Calculations with BLYP in SIESTA gave the densities of states near the Fermi level shown here. The set covers 10 crystals that contain nitrogen. Relaxation of the structures preceded these runs and used PBEsol. The mean atomic mass is not a calculated result. It follows from the formula.

```
crystal      structure  mean atomic mass (u)  DOS within 0.2 eV of the Fermi level (states/eV per atom)
Cd2Co3Ni3N2       Pmmm                 60.57                                                       0.83
Ta2WMoN4            Cm                 87.21                                                       0.66
HfMoN2           P-6m2                 75.61                                                       0.63
CrMoN2            P3m1                 43.99                                                       0.54
Ta3VCN3           P3m1                 80.98                                                       0.42
Nb3VCN3           P3m1                 47.96                                                       0.41
MoN           P6_3/mmc                 54.98                                                       0.38
HfTi2N3          P-3m1                 52.71                                                       0.35
ZrTiN2           P-6m2                 41.78                                                       0.28
Ti4C3N            R-3m                 30.19                                                       0.21
```

Of all entries, Cd2Co3Ni3N2 shows the highest density of states near the Fermi level, 0.83 states/eV per atom. At the other end is Ti4C3N, with 0.21 states/eV per atom. In most cases, where the mean atomic mass is higher, the density of states near the Fermi level is higher. Not all pairs follow the trend. MoN has a higher mean atomic mass than CrMoN2 (54.98 u vs. 43.99 u). Its density of states near the Fermi level is lower, though: 0.38 states/eV per atom vs. 0.54 states/eV per atom.